The table below covers 12 crystals of space group I-4m2 that contain sulfur. The band gaps in it were calculated with HSE06, using VASP. Just so it's clear, the relaxation of the structures was done earlier, with PBEsol. Unlike the other values, the mean atomic mass doesn't come from a calculation. The formula fixes it.

| crystal | mean atomic mass (u) | band gap (eV) |
|---|---|---|
| Mg4CdS5 | 36.99 | 3.83 |
| Mg5TeS4 | 37.74 | 2.57 |
| MgZn2SeS2 | 49.69 | 3.19 |
| MgScS2I | 52.06 | 3.16 |
| Zn2CdSeS2 | 64.38 | 2.50 |
| MgCd2SeS2 | 65.37 | 2.44 |
| Zn5Se4S | 67.48 | 2.64 |
| Cd5SeS4 | 76.93 | 2.00 |
| BeHg2SeS2 | 92.21 | 1.06 |
| MgHg2SeS2 | 94.76 | 1.17 |
| ZnHg2SeS2 | 101.61 | 0.85 |
| Pb5TeS4 | 129.18 | 0.92 |

- For band gap, the two ends are Mg4CdS5 at 3.83 eV and ZnHg2SeS2 at 0.85 eV.
- A crystal with a larger band gap here usually has a lower mean atomic mass, though it isn't a strict rule.
- If you compare MgScS2I with Mg5TeS4, it goes against the trend. MgScS2I has the larger band gap (3.16 eV against 2.57 eV), and still its mean atomic mass (52.06 u) is higher than that of Mg5TeS4 (37.74 u).